Calculated elastic constant C44, Young's modulus and elastic constant C13 of crystals that contain nitrogen

We calculated the elastic constant C44, Young's modulus and elastic constant C13 of 10 crystals that contain nitrogen with PET-MAD-S 1.6 in UPET. The results are collected in the table.

```
crystal,structure,C44 (GPa),Young's modulus (GPa),C13 (GPa)
Ga5As2P2N,R3m,44.9,116.06,38.7
B2PN,P3m1,167.5,392.49,79.8
Ga3In2N5,R3m,62.7,200.91,85.4
Sc2CN,P4/mmm,135.8,292.59,85.9
GaB4As2N3,R3m,82.5,118.50,87.9
HfTi2NbN4,P4mm,72.2,298.09,101.8
ScInBiN3,I4mm,87.1,176.03,107.0
B5PN4,R3m,265.1,603.34,112.6
Sc3GaN4,I4/mmm,160.7,352.48,126.1
NbVN2,P3m1,26.3,107.99,192.3
```

The Young's modulus ranges from 107.99 GPa for NbVN2 to 603.34 GPa for B5PN4. As a tendency, the elastic constant C44 is higher for the crystals with a higher Young's modulus. Ga3In2N5 and GaB4As2N3 run against this tendency. The Young's modulus is 200.91 GPa for Ga3In2N5 and 118.50 GPa for GaB4As2N3, but the elastic constant C44 of Ga3In2N5, 62.7 GPa, is lower than that of GaB4As2N3, 82.5 GPa. ScInBiN3 and HfTi2NbN4 form another exception. Although HfTi2NbN4 has the higher Young's modulus of the two, at 298.09 GPa compared with 176.03 GPa, its elastic constant C44 of 72.2 GPa is lower than the 87.1 GPa of ScInBiN3.